**Crystals of three elements and their calculated densities**

What you see in the table are the densities of 9 crystals of three elements, calculated with MACE-MPA-0 using MACE. Unlike the other columns, the mean atomic mass is fixed by the formula alone.

```
crystal           density (g/cm³)  mean atomic mass (u)
Fe3Ni3Pt2 (P4mm)           11.948                 91.72
Hf5GeN8 (Pm)                8.361                 76.94
VW2N3 (Immm)               13.008                 76.77
Li2AuGe (F-43m)             7.697                 70.87
Si4Sn5C3 (Cm)               5.162                 61.83
Sm2CuO4 (I4/mmm)            7.606                 61.18
ZrSnO4 (I4_1/a)             6.350                 45.66
Ti2Al3Cu (Cm)               4.351                 40.04
Sc5AlN6 (P2/m)              4.215                 27.98
```

If you sort by density, the mean atomic mass tends to climb along with it. It is a tendency, not a strict rule. Not every pair fits. For VW2N3 the density is 13.008 g/cm³ and for Fe3Ni3Pt2 it is 11.948 g/cm³, so VW2N3 is ahead there. Its mean atomic mass, however, is lower: 76.77 u for VW2N3, 91.72 u for Fe3Ni3Pt2. Compare the volumes per atom: 12.748 Å³ for Fe3Ni3Pt2 and 9.801 Å³ for VW2N3. The extra room in Fe3Ni3Pt2 more than makes up for its heavier atoms, and because density is mean atomic mass over volume per atom, that explains why Fe3Ni3Pt2 is less dense. Of all the crystals here, VW2N3 has the highest density, at 13.008 g/cm³, and Sc5AlN6 has the lowest, at 4.215 g/cm³.